Here we look at 7 crystals with the zinc-blende structure that contain selenium. For each one, the mean nearest-neighbour distance and bulk modulus were calculated with r2SCAN, using VASP 6.6.1.

```
crystal,mean nearest-neighbour distance (Å),bulk modulus (GPa)
HgSe,2.682,50.1
CdSe,2.658,52.0
YSe,2.760,55.2
MnSe,2.566,56.6
AgSe,2.557,57.4
ZnSe,2.453,64.7
BeSe,2.237,80.2
```

In most cases, a crystal whose bulk modulus is higher has a smaller mean nearest-neighbour distance. Not every pair follows this. The mean nearest-neighbour distance of YSe (2.760 Å) is larger than that of HgSe (2.682 Å), even though YSe has a higher bulk modulus, 55.2 GPa against 50.1 GPa. The largest mean nearest-neighbour distance in this table is that of YSe, 2.760 Å, while the smallest is that of BeSe, 2.237 Å. Look at ZnSe 2.453 Å, CdSe 2.658 Å, HgSe 2.682 Å. Here one element is replaced by the next one down its group each time, and the mean nearest-neighbour distance goes up with every step.